Band gaps of crystals of space group P-42m that contain nitrogen

Below are band gaps of 8 crystals of space group P-42m that contain nitrogen. None of the values is measured. They were computed in VASP with HSE06. The geometries are PBEsol-relaxed. The mean atomic mass is not a calculated result. It follows from the formula.

```json
[
  {"crystal": "Sc6AlInN8", "mean atomic mass (u)": 32.7, "band gap (eV)": 3.458},
  {"crystal": "ScGa2InN4", "mean atomic mass (u)": 44.4, "band gap (eV)": 2.970},
  {"crystal": "ScAl2GaN4", "mean atomic mass (u)": 28.1, "band gap (eV)": 4.357},
  {"crystal": "Al2GaInN4", "mean atomic mass (u)": 36.8, "band gap (eV)": 3.151},
  {"crystal": "ScAlGa2N4", "mean atomic mass (u)": 33.4, "band gap (eV)": 3.874},
  {"crystal": "Y6AlInN8", "mean atomic mass (u)": 49.2, "band gap (eV)": 1.754},
  {"crystal": "ScAl2BN4", "mean atomic mass (u)": 20.7, "band gap (eV)": 3.609},
  {"crystal": "YGa2InN4", "mean atomic mass (u)": 49.9, "band gap (eV)": 2.045}
]
```

The largest band gap belongs to ScAl2GaN4, at 4.357 eV. The smallest belongs to Y6AlInN8, at 1.754 eV. Sorting by mean atomic mass roughly reverses the order by band gap. The crystals with a higher mean atomic mass mostly show a smaller band gap.

The trend fails for ScAl2GaN4 and ScAl2BN4. By mean atomic mass, ScAl2GaN4 is ahead: 28.1 u against 20.7 u. By band gap, the result is larger for ScAl2GaN4: 4.357 eV against 3.609 eV. Mean band gap: 3.654 eV for the 5 crystals that contain scandium, 2.317 eV for all others.